## Work function and density of states near the Fermi level calculated for films with (010) faces that contain silicon

The table below lists the work function and density of states near the Fermi level of 13 films with (010) faces that contain silicon, all calculated with PBE in SIESTA. A word on the structures: they were relaxed with PBEsol before the calculations reported here.

```
crystal          crystal structure                     film  work function (eV)  DOS within 0.2 eV of the Fermi level (states/eV per atom)
TaWSi2Ge2(010)                Amm2                    7.0 Å                 4.1                                                        0.7
Ni8PtSi2Ge(010)                  –  10 Å, Pt at the surface                 4.4                                                        0.7
TiSi(010)                     Pnma                    5.4 Å                 3.9                                                        0.6
ScCoSi(010)                   Pnma                    4.0 Å                 3.0                                                        0.9
NiPdSi2(010)                Pmn2_1                   10.7 Å                 4.6                                                        0.3
TiCoSi(010)                   Pnma                    5.5 Å                 4.2                                                        0.8
TiMoSi2(010)                P2_1/m                    6.0 Å                 4.2                                                        0.8
Ni4SiGe(010)                     –  10 Å, Ge at the surface                 4.3                                                        0.6
Co2Pd4Si3(010)                Amm2                   15.5 Å                 4.6                                                        0.6
PdPtSi2(010)                Pmc2_1                   18.0 Å                 4.7                                                        0.4
Pd2SiGe(010)                P2_1/m                    3.5 Å                 4.5                                                        0.5
TiPdSi2(010)                Pmn2_1                   11.4 Å                 4.5                                                        0.6
TiSi2(010)                    Fddd                   10.2 Å                 4.4                                                        0.6
```

A larger work function mostly goes together with a lower density of states near the Fermi level in this table, although some crystals depart from this. The tendency does not hold for Ni8PtSi2Ge(010) and TiSi(010). Here the crystal with the larger work function, Ni8PtSi2Ge(010) (4.4 eV against 3.9 eV), has the higher density of states near the Fermi level: 0.7 states/eV per atom against 0.6 states/eV per atom. If we separate the 5 crystals that contain palladium from the rest, the mean work function is 4.6 eV in the first group and 4.1 eV in the second.